### Density of states near the Fermi level and mean nearest-neighbour distance of crystals of space group P3m1

For 10 crystals of space group P3m1, we calculated the density of states near the Fermi level and mean nearest-neighbour distance with LDA, using VASP. The results are collected in the table below.

```
crystal     DOS within 0.2 eV of the Fermi level (states/eV per atom)  mean nearest-neighbour distance (Å)
AlGa3As3N                                                       0.078                               2.2435
GaIn2Sb2As                                                      0.094                               2.6567
AlGa3AsN3                                                       0.165                               1.9847
GaAuSe2                                                         0.330                               2.4512
SiSnAs2                                                         0.411                               2.5075
Ta3VCN3                                                         0.414                               2.1586
TaWMo3As5                                                       0.450                               2.5323
HfTiVN3                                                         0.466                               2.1009
Zn2CuO3                                                         0.478                               1.9269
InNiAu                                                          0.489                               2.6338
```

GaIn2Sb2As has the largest mean nearest-neighbour distance in the table, 2.6567 Å, and Zn2CuO3 the smallest, 1.9269 Å. We see no clear connection between the mean nearest-neighbour distance and the density of states near the Fermi level among these crystals. Although the mean nearest-neighbour distance of GaIn2Sb2As (2.6567 Å) is close to that of InNiAu (2.6338 Å), their density of states near the Fermi level differs clearly, 0.094 states/eV per atom for GaIn2Sb2As and 0.489 states/eV per atom for InNiAu.

Keep in mind that a calculation like this cannot tell whether each of these crystals can be made, and some are known only on paper.